# Calculated band gap, mean nearest-neighbour distance and surface energy of films that contain indium

What follows is a table of 9 films that contain indium. The band gap, mean nearest-neighbour distance and surface energy given for each were calculated in VASP with PBEsol.

| crystal | crystal structure | film | band gap (eV) | mean nearest-neighbour distance (Å) | surface energy (J/m²) |
|---|---|---|---|---|---|
| InAlN2(110) | I-42d | 5.0 Å | 0.7 | 1.889 | 1.963 |
| GaInO3(10-10) | P6_3/mmc | 5.8 Å | 1.3 | 1.957 | 0.897 |
| Sc2InN3(10-10) | P-3m1 | 8.4 Å | 0.3 | 2.083 | 2.911 |
| Ga2InP3(110) | Cmc2_1 | 3.9 Å | 2.1 | 2.320 | 0.582 |
| AlInP2(110) | Pmc2_1 | 10.4 Å | 1.5 | 2.378 | 0.713 |
| Ga2InAsP2(010) | Cm | 6.0 Å | 0.4 | 2.387 | 0.775 |
| Ti3In(0001) | P6_3/mmc | 4.7 Å | 0.0 | 2.695 | 1.788 |
| InRh(110) | CsCl type | 6.8 Å | 0.0 | 2.712 | 1.312 |
| ScInAu2(110) | Heusler | 7.1 Å | 0.0 | 2.861 | 1.108 |

The mean nearest-neighbour distance spans a range from 1.889 Å for InAlN2(110) up to 2.861 Å for ScInAu2(110). As a broad tendency, the crystals with the larger mean nearest-neighbour distance are those with the smaller band gap, but the tendency admits exceptions.

One departure from the rule is found in Ga2InP3(110), whose mean nearest-neighbour distance of 2.320 Å is larger than the 1.889 Å of InAlN2(110), while its band gap of 2.1 eV is larger than the 0.7 eV of InAlN2(110). A similar mean nearest-neighbour distance does not mean a similar band gap, as AlInP2(110) and Ga2InAsP2(010) show. Their mean nearest-neighbour distance is 2.378 Å and 2.387 Å, their band gap 1.5 eV and 0.4 eV.